Table of volume per atom and transverse speed of sound for crystals of three elements

The values below were calculated, not measured. They cover volume per atom and transverse speed of sound for 10 crystals of three elements and were obtained with PBEsol in VASP. The mean atomic mass was not calculated but followed from the formula.

```
crystal,structure,mean atomic mass (u),volume per atom (Å³),transverse speed of sound (km/s)
ScInN2,Pmmn,46.95,11.890,4.2
AlGa3H12,R-3m,15.52,12.023,3.7
SiGeS4,I-4,38.16,22.517,2.4
La2SbAs,P4/mmm,118.63,31.103,2.4
SiGe6O8,F-43m,39.46,15.835,2.4
InAuO2,R-3m,85.95,14.666,1.9
Ni2BiAs,P-6m2,100.32,16.407,1.8
CsKCl2,P4/mmm,60.73,36.726,1.7
GaTlSe2,I4/mcm,108.01,25.263,1.5
RbZnBi,P4/nmm,119.94,32.164,1.3
```

At the top of the range in transverse speed of sound stood ScInN2 with 4.2 km/s, and at the bottom RbZnBi with 1.3 km/s. Where the volume per atom was larger, the transverse speed of sound was mostly lower. Against this tendency, La2SbAs had a larger volume per atom than Ni2BiAs (31.103 Å³ and 16.407 Å³) but a higher transverse speed of sound (2.4 km/s and 1.8 km/s).